This table contains 17 crystals of space group P2 that contain oxygen and their lattice parameter b and lattice parameter c, each calculated with PBEsol in CP2K.

| crystal | b (Å) | c (Å) |
|---|---|---|
| NbSiGeO6 | 6.45 | 5.51 |
| WSiGeO6 | 6.43 | 5.19 |
| ZrSiGeO6 | 6.15 | 5.67 |
| HfSiGeO6 | 6.11 | 5.61 |
| SiGeSnO6 | 6.02 | 5.51 |
| La2TaNbO8 | 5.69 | 5.46 |
| Hf3SnO8 | 5.69 | 5.19 |
| LuScTa2O8 | 5.67 | 5.14 |
| Sc2TaNbO8 | 5.66 | 5.08 |
| LuScNb2O8 | 5.65 | 5.13 |
| Hf2SiPbO8 | 5.62 | 5.12 |
| TaNbBi2O8 | 5.62 | 5.40 |
| TaNbGa2O8 | 5.58 | 4.97 |
| LaLuTaNbO8 | 5.55 | 5.35 |
| Ge3SnO8 | 5.51 | 4.97 |
| Hf2SiSnO8 | 5.50 | 5.05 |
| Hf2WSiO8 | 5.44 | 5.12 |

NbSiGeO6 shows the largest lattice parameter b, 6.45 Å, while Hf2WSiO8 shows the smallest lattice parameter b, 5.44 Å. The lattice parameter b is mostly larger where the lattice parameter c is larger, though not in every case. LaLuTaNbO8 and Sc2TaNbO8 run against this tendency: LaLuTaNbO8 has the larger lattice parameter c (5.35 Å against 5.08 Å), yet its lattice parameter b is smaller (5.55 Å against 5.66 Å). The mean lattice parameter b is 6.11 Å among the 6 crystals that contain germanium and 5.61 Å among the others.